Effective electron mass and band gap of crystals of three elements

The table lists the effective electron mass and band gap of 11 crystals of three elements, calculated with LDA in ABINIT.

```
crystal         structure  electron mass (mₑ)  band gap (eV)
GaIn2P3              Imm2                 0.1            0.8
LiZnN               P-43m                 0.2            1.1
InAlN2             Pmc2_1                 0.2            1.5
TaRuP        half-Heusler                 0.3            0.4
TaRuAs       half-Heusler                 0.3            0.5
Al3InO6                R3                 0.4            3.9
CaSiO3   cubic perovskite                 0.4            4.4
SrCaO2               R-3m                 0.5            3.2
GaPO4              C222_1                 0.5            4.6
AlPO4              C222_1                 0.6            5.5
BNO4                  I-4                 1.4            6.6
```

BNO4 has the largest effective electron mass in the table, at 1.4 mₑ, and GaIn2P3 the smallest, at 0.1 mₑ. A larger effective electron mass usually goes with a larger band gap in this set.

TaRuP and GaIn2P3 go the other way. TaRuP has the larger effective electron mass, 0.3 mₑ against 0.1 mₑ, and still its band gap is smaller, 0.4 eV against 0.8 eV. Splitting the table, the 6 crystals that contain oxygen give a mean effective electron mass of 0.6 mₑ, the remaining ones 0.2 mₑ.